This table contains longitudinal speed of sound, transverse speed of sound and mean nearest-neighbour distance of 15 crystals of the Cu3Au type. The values come from LDA calculations run in VASP.

| crystal | longitudinal speed of sound (km/s) | transverse speed of sound (km/s) | mean nearest-neighbour distance (Å) |
|---|---|---|---|
| HfAl3 | 5.67 | 3.31 | 2.846 |
| Pd3Pb | 4.32 | 2.05 | 2.832 |
| InPt3 | 4.35 | 2.07 | 2.809 |
| HfIr3 | 5.16 | 2.89 | 2.762 |
| GaPt3 | 4.60 | 2.29 | 2.737 |
| NbZn3 | 5.60 | 3.18 | 2.717 |
| Al3Co | 7.25 | 3.95 | 2.639 |
| VZn3 | 5.68 | 3.18 | 2.632 |
| Fe3Au | 4.77 | 2.61 | 2.588 |
| Fe3Ag | 5.22 | 2.92 | 2.569 |
| Ni3Pd | 5.97 | 3.09 | 2.510 |
| AlCo3 | 6.70 | 3.41 | 2.449 |
| FeNi3 | 6.54 | 3.50 | 2.439 |
| Ni3Si | 7.10 | 3.83 | 2.428 |
| Mn3Fe | 7.77 | 4.21 | 2.415 |

The data show a tendency for longitudinal speed of sound to decrease as mean nearest-neighbour distance increases: entries with a larger mean nearest-neighbour distance mostly have a lower longitudinal speed of sound. Compared with GaPt3, HfAl3 has a larger mean nearest-neighbour distance (2.846 Å against 2.737 Å) but a higher longitudinal speed of sound (5.67 km/s against 4.60 km/s), contrary to the tendency. Likewise, Al3Co has a larger mean nearest-neighbour distance than Ni3Pd (2.639 Å against 2.510 Å) and yet a longitudinal speed of sound that is higher (7.25 km/s against 5.97 km/s). The mean nearest-neighbour distance ranges from 2.415 Å for Mn3Fe to 2.846 Å for HfAl3.